# Static permittivity, electronic permittivity and Young's modulus across a set of crystals that contain magnesium

Below, static permittivity, electronic permittivity and Young's modulus for 13 crystals that contain magnesium. All of it was calculated in the unnamed code at the PBEsol level.

```
crystal      structure  static relative permittivity  electronic relative permittivity  Young's modulus (GPa)
Mg2TiSnO6           R3                         15.12                               4.4                 203.85
Ca2MgO3          P-3m1                         14.76                               3.8                 199.47
MgHfO3             R-3                         14.58                               4.0                 198.92
Mg6SeS5          P-62m                         14.06                               5.8                 109.63
Mg5Zn2O7          C2/m                         13.67                               3.8                 262.76
MgZr2O5           Cmcm                         13.64                               4.0                 158.82
MgHfAl2O6           R3                         13.10                               3.8                 259.87
Mg2GeSnP4          I-4                         12.12                               9.6                  73.31
MgGa2Te2Se2         C2                         11.09                               8.2                  43.96
Mg2ZnCdTe4          Pm                          9.50                               7.0                  36.88
MgSiN2           I-42d                          9.09                               4.5                 244.34
Mg2Cd2SeS3          Cm                          8.18                               5.3                  45.07
Mg8TeSeS6           Pm                          7.27                               4.5                  43.84
```

Young's modulus and electronic permittivity roughly move against each other: where the Young's modulus is higher, the electronic permittivity is mostly lower. Compare Mg2GeSnP4 and Mg8TeSeS6. The Young's modulus of Mg2GeSnP4 is higher (73.31 GPa against 43.84 GPa), but its electronic permittivity is higher (9.6 against 4.5). For the 3 crystals that contain tellurium, the mean Young's modulus comes to 41.56 GPa. The others average 175.60 GPa.